Crystals that contain strontium and their calculated elastic constant C33, density and elastic constant C12

The following values are calculated, not measured: elastic constant C33, density and elastic constant C12 for 19 crystals that contain strontium, obtained with PET-OMat-S in UPET. These results say nothing about whether all the crystals can be made, and a number of them are purely hypothetical.

```
crystal        structure  C33 (GPa)  density (g/cm³)  C12 (GPa)
SrAs2C              R-3m      36.80              3.0         19
BaSrMg4           P6_3mc      39.73              2.8         20
SrP2C               R-3m      40.23              2.1         21
SrAsH                R3m      48.54              4.0         24
Sr2AgAuSb2         P-6m2      49.67              6.9         44
SrIn2Si2            P4mm      52.02              4.1         27
SrMg2SnH8          P-3m1      52.83              2.2         22
BaSrHf2Pd4Bi4        R3m      70.90              9.4         47
SrLi2PbH6         P4/mmm      93.20              4.8         20
SrNiCuAs2          I-4m2      93.72              6.5         32
SrGaCuP2           I-4m2      97.66              4.8         22
SrVAs2            I4/mmm     102.11              5.4         45
Ba3Sr3Zn2N6          P-6     104.09              4.9         23
SrTiNi2Sb2           R3m     105.43              6.4         47
SrZrNi10          P6/mmm     278.97              7.9        108
Sr2VSbO6          P4/mmm     304.58              5.6         97
Sr2NbVO6          P4/mmm     313.91              5.3        108
Sr2ZrCrO6         P4/mmm     320.20              5.2        110
Sr2ZrNbO6         P4/mmm     321.81              5.4        142
```

As a rule, though not without exceptions, a higher elastic constant C12 goes together with a higher density in this table. An exception is Sr2ZrCrO6: its elastic constant C12 (110 GPa) is higher than that of Sr2AgAuSb2 (44 GPa), yet its density (5.2 g/cm³) is lower than that of Sr2AgAuSb2 (6.9 g/cm³). The same departure from the tendency appears for Sr2ZrNbO6 and BaSrHf2Pd4Bi4. Although Sr2ZrNbO6 has the higher elastic constant C12 of the two (142 GPa versus 47 GPa), its density is lower: 5.4 g/cm³ against 9.4 g/cm³.